Zirconium vacancies in crystals that contain silicon: defect formation energy, outward shift of the neighbours, maximum shift of a host atom and density of states near the Fermi level

What follows is a table of 7 zirconium vacancies in crystals that contain silicon. For each, the defect formation energy, outward shift of the neighbours, maximum shift of a host atom and density of states near the Fermi level come from calculations with PBEsol, carried out in the unnamed code.

| crystal | crystal structure | defect | defect formation energy (eV) | mean outward shift of neighbours (Å) | max. shift of a host atom (Å) | DOS within 0.4 eV of the Fermi level (states/eV per atom) |
|---|---|---|---|---|---|---|
| Zr2WSi2 | P4/mbm | Zr vacancy, cell of 29 atoms | 4.7 | -0.144 | 0.236 | 0.459 |
| Zr3TiPt4Si4 | Pm | Zr vacancy (next to 6 Pt, 5 Si and 4 Zr), cell of 23 atoms | 4.1 | -0.029 | 0.137 | 0.510 |
| Zr2PtIr3Si4 | P-4m2 | Zr vacancy, cell of 29 atoms | 3.8 | -0.001 | 0.103 | 0.440 |
| ZrTiSi2 | Pmc2_1 | Zr vacancy, cell of 31 atoms | 3.8 | -0.129 | 0.171 | 0.464 |
| ZrTiSi4 | Amm2 | Zr vacancy, cell of 29 atoms | 3.7 | -0.129 | 0.241 | 0.270 |
| Zr2HfTiSi8 | Cm | Zr vacancy (site 2 of 2), cell of 35 atoms | 3.4 | -0.140 | 0.229 | 0.240 |
| ZrSi2 | Cmcm | Zr vacancy, cell of 53 atoms | 1.4 | -0.133 | 0.211 | 0.224 |

No crystal here exceeds the Zr vacancy in ZrTiSi4 in maximum shift of a host atom, which reaches 0.241 Å, and none falls below the Zr vacancy in Zr2PtIr3Si4, at 0.103 Å. As a rule of thumb, the outward shift of the neighbours runs against the maximum shift of a host atom here. A crystal whose maximum shift of a host atom is larger mostly has an outward shift of the neighbours that is smaller. The tendency does not hold everywhere. Compared with the Zr vacancy in Zr2HfTiSi8, the Zr vacancy in ZrTiSi4 has a larger maximum shift of a host atom (0.241 Å against 0.229 Å) but a larger outward shift of the neighbours (-0.129 Å against -0.140 Å). The defects considered here are neutral, and their energies refer to atoms exchanged with the pure elements.